## How crystals that contain vanadium compare: elastic constant C12 and minimum optical phonon frequency

Below are calculated elastic constant C12 and minimum optical phonon frequency for 11 crystals that contain vanadium. The calculations used GFN1-xTB and ran in tblite 0.8.0.

```
crystal   structure  C12 (GPa)  min. optical phonon at Γ (cm⁻¹)
V4C3N         Pm-3m        115                              182
ZrV3C4        Pm-3m        104                              144
V2C           Fd-3m        101                              135
V4CN3         Pm-3m        115                              124
VSi5C6        P-4m2         60                              122
Ti4VC5         R-3m        181                              121
HfV3C4        Pm-3m         96                              104
Ti3V2CN4       R-3m        180                              104
V5CN4          I4/m        130                              102
Nb7V         I4/mmm         77                               90
HfV5CN5        P3m1        193                               62
```

The minimum optical phonon frequency and the elastic constant C12 show no clear link in this table. The minimum optical phonon frequency ranges from 62 cm⁻¹ for HfV5CN5 up to 182 cm⁻¹ for V4C3N. Similar minimum optical phonon frequency does not mean similar elastic constant C12. V4CN3 and VSi5C6 show this, with a minimum optical phonon frequency of 124 cm⁻¹ and 122 cm⁻¹ but an elastic constant C12 of 115 GPa and 60 GPa.